### Outward shift of the neighbours, maximum shift of a host atom and defect formation energy of point defects in crystals that contain oxygen

The values below are calculated, not measured. They give the outward shift of the neighbours, maximum shift of a host atom and defect formation energy of 14 point defects in crystals that contain oxygen, from SevenNet-l3i5 runs in SevenNet.

| crystal | crystal structure | defect | mean outward shift of neighbours (Å) | max. shift of a host atom (Å) | defect formation energy (eV) |
|---|---|---|---|---|---|
| MgZnO2 | C2 | O vacancy (next to 2 Mg and 2 Zn), cell of 35 atoms | -0.10 | 0.213 | 5.042 |
| ZrHfO4 | Cmmm | O vacancy (next to 2 Hf and 1 Zr), cell of 23 atoms | 0.04 | 0.066 | 6.899 |
| TiSiO4 | F-43m | Ti vacancy, cell of 23 atoms | 0.11 | 0.729 | 16.646 |
| Ba2TaBiO6 | R-3 | Ta vacancy, cell of 39 atoms | 0.26 | 0.412 | 11.286 |
| Sr2ZrTiO6 | I4/m | Ti-on-Sr antisite, cell of 30 atoms | -0.07 | 0.811 | 2.654 |
| Si2GeO6 | C2 | O vacancy (site 1 of 3), cell of 35 atoms | -0.33 | 0.546 | 4.267 |
| MgGeO3 | R-3 | O vacancy, cell of 39 atoms | 0.01 | 0.460 | 4.966 |
| GaCuO2 | P6_3/mmc | Cu vacancy, cell of 31 atoms | 0.06 | 0.167 | 0.686 |
| KYSO | Pmm2 | Y-on-K antisite, cell of 32 atoms | -0.48 | 0.576 | -0.852 |
| GeSn3O8 | Immm | Ge-on-Sn antisite (site 2 of 2), cell of 24 atoms | -0.10 | 0.124 | 0.549 |
| SrCu2O3 | Cmmm | Sr vacancy, cell of 35 atoms | 0.16 | 0.198 | 5.819 |
| GeSnO4 | I4_1md | O vacancy (next to 2 Ge and 1 Sn), cell of 35 atoms | 0.02 | 0.277 | 3.886 |
| TiZnO3 | R-3 | Ti vacancy, cell of 39 atoms | 0.29 | 0.434 | 13.350 |
| ScZnInO4 | R3m | In-on-Sc antisite, +3% biaxial strain in the (0001) plane, cell of 28 atoms | 0.05 | 0.066 | 4.793 |

In most cases, a crystal with a larger outward shift of the neighbours also has a higher defect formation energy. This is a tendency, not a law. Compare the Cu vacancy in GaCuO2 and the O vacancy in MgZnO2: outward shift of the neighbours 0.06 Å and -0.10 Å, defect formation energy 0.686 eV and 5.042 eV. Here the crystal with the larger outward shift of the neighbours has the lower defect formation energy, against the trend. The defect formation energy averages 10.883 eV over the 3 crystals that contain titanium. Over the other crystals it averages 4.304 eV.